For 8 crystals of the Cu3Au type, the table gives the mean nearest-neighbour distance, longitudinal speed of sound and elastic constant C12 as calculated with PBE in CP2K 2026.2.

```
crystal  mean nearest-neighbour distance (Å)  longitudinal speed of sound (km/s)  C12 (GPa)
Ti3Hg                                 2.9284                                 4.7         92
NbIr3                                 2.7702                                 5.7        215
PtMo3                                 2.8129                                 5.7        222
TaCo3                                 2.5685                                 5.9        189
Al3Ni                                 2.7159                                 6.2         72
NbRh3                                 2.7585                                 6.4        177
NbCo3                                 2.5747                                 6.7        178
Co3Mo                                 2.5389                                 6.8        190
```

A larger mean nearest-neighbour distance largely goes together with a lower longitudinal speed of sound, though not for every pair of crystals. NbRh3 departs from this trend: its mean nearest-neighbour distance is larger than that of TaCo3 (2.7585 Å against 2.5685 Å), yet its longitudinal speed of sound is higher (6.4 km/s against 5.9 km/s).

With 2.9284 Å, Ti3Hg tops the table in mean nearest-neighbour distance, and Co3Mo comes last with 2.5389 Å. In the series NbCo3 2.5747 Å, NbRh3 2.7585 Å, NbIr3 2.7702 Å, where only one element moves down its group, the mean nearest-neighbour distance rises at every step.